# Table of volume per atom and density for crystals that contain indium

This table covers 8 crystals that contain indium. Listed are volume per atom and density, calculated at the PET-OMat-S level with UPET 0.3.1. The mean atomic mass needs no calculation. It is fixed by the formula.

| crystal | structure | mean atomic mass (u) | volume per atom (Å³) | density (g/cm³) |
|---|---|---|---|---|
| In2CoNi | P4/mmm | 86.82 | 15.5 | 9.32 |
| In4Ni6AuPd | Pmm2 | 92.90 | 16.9 | 9.13 |
| Sm3InN | Pm-3m | 115.98 | 24.3 | 7.91 |
| In5Bi2Sb3 | R3m | 135.73 | 38.0 | 5.93 |
| In4SbAs3 | Amm2 | 100.73 | 31.4 | 5.33 |
| GaIn2As3 | Imm2 | 87.35 | 27.6 | 5.25 |
| AlIn5Sb6 | P3m1 | 110.97 | 35.4 | 5.20 |
| Al3In3PN5 | P3m1 | 43.87 | 14.4 | 5.04 |

Volume per atom generally follows mean atomic mass: crystals whose mean atomic mass is higher mostly have a larger volume per atom. Sm3InN and In4SbAs3 do not fit this pattern. Mean atomic mass is higher for Sm3InN (115.98 u against 100.73 u), while its volume per atom is smaller (24.3 Å³ against 31.4 Å³). Averaged over the 3 crystals that contain antimony, volume per atom is 34.9 Å³. Over the other crystals it is 19.7 Å³. With almost equal mean atomic mass (86.82 u, 87.35 u), In2CoNi and GaIn2As3 still differ in volume per atom, at 15.5 Å³ and 27.6 Å³.